### Crystals of space group Imm2: Poisson's ratio and formation energy

Below are 6 crystals of space group Imm2. Their Poisson's ratio and formation energy were calculated using LDA as implemented in VASP 6.6.1.

```
crystal   Poisson's ratio  formation energy (eV/atom)
ZnHg2Te3             0.34                      -0.218
GaIn2P3              0.28                      -0.271
Al3SbAsP             0.28                      -0.356
Al3PN2               0.27                      -1.167
Al4GaAs5             0.27                      -0.434
YScInN3              0.26                      -1.432
```

On the whole, the Poisson's ratio is higher where the formation energy is higher. At the top end, ZnHg2Te3 reaches a formation energy of -0.218 eV/atom, and at the bottom end YScInN3 has -1.432 eV/atom.